Formation energy, density of states near the Fermi level and band gap of crystals of space group P3m1 that contain selenium: calculated values

The table lists the formation energy, density of states near the Fermi level and band gap of 8 crystals of space group P3m1 that contain selenium, calculated with PBE in SIESTA 5.4.2.

| crystal | formation energy (eV/atom) | DOS within 0.2 eV of the Fermi level (states/eV per atom) | band gap (eV) |
|---|---|---|---|
| ZrHfSnSe6 | -0.7780 | 0.37 | 0.000 |
| Mg2Cu2SeS3 | -0.6860 | 0.61 | 0.000 |
| Cd2SnTeSe2 | -0.4340 | 0.12 | 0.000 |
| PtTeSe | -0.2698 | 0.32 | 0.000 |
| PdTeSe | -0.2504 | 0.44 | 0.000 |
| CdCu3Se2S2 | -0.2000 | 0.76 | 0.000 |
| NiPdTeSe | -0.1611 | 0.61 | 0.000 |
| FeCuSe2 | -0.0348 | 1.02 | 0.000 |

Sorting by density of states near the Fermi level shows a tendency: a higher density of states near the Fermi level is usually paired with a higher formation energy. One exception is ZrHfSnSe6 against Cd2SnTeSe2: ZrHfSnSe6 has the higher density of states near the Fermi level (0.37 states/eV per atom against 0.12 states/eV per atom), yet its formation energy is lower (-0.7780 eV/atom against -0.4340 eV/atom). Mg2Cu2SeS3 also runs against the tendency. Its density of states near the Fermi level is higher than that of PtTeSe (0.61 states/eV per atom against 0.32 states/eV per atom), yet its formation energy is lower than that of PtTeSe (-0.6860 eV/atom against -0.2698 eV/atom). The formation energy is highest for FeCuSe2, at -0.0348 eV/atom, and lowest for ZrHfSnSe6, at -0.7780 eV/atom.

As a rule, PBE band gaps fall short of measured band gaps.